**Maximum shift of a host atom and outward shift of the neighbours for point defects in crystals that contain sulfur**

I calculated the maximum shift of a host atom and outward shift of the neighbours for 6 point defects in crystals that contain sulfur with r2SCAN+rVV10, using VASP 6.6.1, and list the results below.

```
crystal,crystal structure,defect,max. shift of a host atom (Å),mean outward shift of neighbours (Å)
Pt3Te2Se2S2,P3m1,"Se vacancy (site 2 of 2), cell of 35 atoms",0.146,-0.024
PtSeS,P3m1,"S-on-Se antisite (site 1 of 3), cell of 36 atoms",0.084,-0.035
CdPbSeS,R3m,"S vacancy, cell of 27 atoms",0.200,-0.012
W2Te2SeS,P3m1,"W vacancy (next to 3 S and 3 Te), cell of 23 atoms",0.345,0.003
CoC2S2N2,C2/m,"C-on-Co antisite, cell of 28 atoms",0.617,0.127
MoSeS,P-6m2,"Mo-on-Se antisite, cell of 24 atoms",0.070,-0.059
```

I find that maximum shift of a host atom and outward shift of the neighbours put these crystals in identical order. Of all entries, the C-on-Co antisite in CoC2S2N2 shows the largest maximum shift of a host atom (0.617 Å) and the Mo-on-Se antisite in MoSeS the smallest (0.070 Å).